### Calculated electron affinity and minimum direct gap of films that contain scandium

The table below lists the electron affinity and minimum direct gap of 10 films that contain scandium, as calculated with PBEsol in VASP.

```
crystal               crystal structure                     film  electron affinity (eV)  minimum direct gap (eV)
YScO3(11-20)                        R3c                   11.1 Å                     2.2                     3.70
ScGa3O6(0001)                         –   9 Å, Sc at the surface                     1.3                     2.76
ScTaO4(010)                         P-1                    5.1 Å                     1.2                     2.68
ScInO3(11-20)                  P6_3/mmc                    3.4 Å                     3.4                     2.49
KScO2(11-20)                       R-3m                    4.8 Å                     1.4                     2.25
Sc2GaInO6(10-10)                  P-3m1                   11.7 Å                     3.4                     2.12
Sr2ScVO6(100)                      I4/m                    8.3 Å                     4.5                     1.66
Sc2Tl5Bi3Te10(11-20)                  –  11 Å, Sc at the surface                     4.1                     0.77
Sc2GaInN4(010)                   P2_1/m                    6.3 Å                     3.5                     0.77
Sc2Sb2Te5Se(010)                     Cm                    8.0 Å                     4.5                     0.32
```

As a broad tendency, the crystals with a larger minimum direct gap are the ones with a smaller electron affinity, though not in every case. The comparison between YScO3(11-20) and ScTaO4(010) departs from this pattern, since YScO3(11-20) has the larger minimum direct gap, 3.70 eV against 2.68 eV, while its electron affinity is larger, 2.2 eV against 1.2 eV.